### Calculated density, minimum optical phonon frequency and mean nearest-neighbour distance for crystals of space group Pm-3m

The 6 crystals of space group Pm-3m in the table come with their density, minimum optical phonon frequency and mean nearest-neighbour distance. These are LDA results from GPAW.

| crystal | density (g/cm³) | min. optical phonon at Γ (cm⁻¹) | mean nearest-neighbour distance (Å) |
|---|---|---|---|
| Y3TlC | 7.2 | 80.0 | 2.60 |
| Y3PbC | 7.3 | 91.8 | 2.60 |
| Sc3PbC | 6.6 | 129.0 | 2.41 |
| Sc3TlC | 6.6 | 119.9 | 2.41 |
| YAg3C | 8.7 | -51.9 | 2.35 |
| HfAg3C | 11.1 | -30.8 | 2.30 |

The highest minimum optical phonon frequency in the table belongs to Sc3PbC, at 129.0 cm⁻¹. The lowest belongs to YAg3C, at -51.9 cm⁻¹. A higher density mostly goes with a lower minimum optical phonon frequency here. Y3PbC breaks the pattern when set beside Y3TlC. Its density is higher (7.3 g/cm³ against 7.2 g/cm³). Its minimum optical phonon frequency, however, is higher (91.8 cm⁻¹ against 80.0 cm⁻¹).

In this table, imaginary phonon frequencies are listed as negative numbers. Any such entry shows that the structure is unstable as given.